Calculations with MACE-MPA-0 in MACE 0.3.16 were performed for 16 crystals of space group P-43m that contain sulfur, and the resulting elastic constant C11, lattice parameter a and density are collected in the table below.

| crystal | C11 (GPa) | a (Å) | density (g/cm³) |
|---|---|---|---|
| Li3NbS4 | 39 | 6.15 | 1.728 |
| Na3TaS4 | 14 | 6.89 | 1.916 |
| K4SeS4 | 32 | 6.59 | 2.108 |
| Rb4SeS4 | 26 | 6.86 | 2.827 |
| Rb4VS4 | 22 | 6.64 | 2.956 |
| KVCu3S4 | 70 | 5.77 | 3.540 |
| KMnCu3S4 | 53 | 5.76 | 3.595 |
| NaLi4Ag3S4 | 68 | 6.08 | 3.711 |
| NbAg3S4 | 47 | 6.15 | 3.898 |
| NbCu3S4 | 89 | 5.55 | 4.003 |
| ZnCd3S4 | 66 | 5.82 | 4.477 |
| Cu3SbS4 | 79 | 5.42 | 4.586 |
| Cu3BiS4 | 70 | 5.47 | 5.347 |
| Ag4SO | 59 | 5.13 | 5.886 |
| TaAu3S4 | 54 | 5.88 | 7.363 |
| Au4SO | 70 | 5.00 | 11.084 |

- The highest density in the table is found for Au4SO (11.084 g/cm³), the lowest for Li3NbS4 (1.728 g/cm³).
- For most entries, a larger lattice parameter a is accompanied by a lower density.
- An exception is found in TaAu3S4 and NbCu3S4: TaAu3S4 has the larger lattice parameter a of the two (5.88 Å against 5.55 Å), yet its density is higher than that of NbCu3S4 (7.363 g/cm³ against 4.003 g/cm³).
- Rb4SeS4 and Li3NbS4 constitute a further counterexample. The larger lattice parameter a is obtained for Rb4SeS4, at 6.86 Å compared with 6.15 Å for Li3NbS4. Nevertheless, the density of Rb4SeS4 (2.827 g/cm³) is higher than the 1.728 g/cm³ calculated for Li3NbS4.